# Crystals that contain titanium and their volume per atom and density of states near the Fermi level

This covers 9 crystals that contain titanium. For each one the table gives volume per atom and density of states near the Fermi level, calculated with r2SCAN in VASP.

```
crystal     structure  volume per atom (Å³)  DOS within 0.2 eV of the Fermi level (states/eV per atom)
ZrHfTiS6         P3m1                18.458                                                       0.28
TiTaNbC3         P3m1                10.879                                                       0.31
ZrTiSi2Ge2         C2                16.193                                                       0.33
Hf2Ti3CN4        I4mm                10.579                                                       0.37
Ti4MoC2N3         R3m                 9.863                                                       0.42
HfTi2N           Cmmm                14.811                                                       0.42
HfTiNb2Si4         Pm                15.554                                                       0.45
LaSc2TiO6          R3                12.561                                                       0.60
Ti3Nb2Cu5        P3m1                14.790                                                       0.93
```

Sorting by volume per atom doesn't put the densities of states near the Fermi level in any clear order. For volume per atom, ZrHfTiS6 is at the top with 18.458 Å³. Ti4MoC2N3 is at the bottom with 9.863 Å³.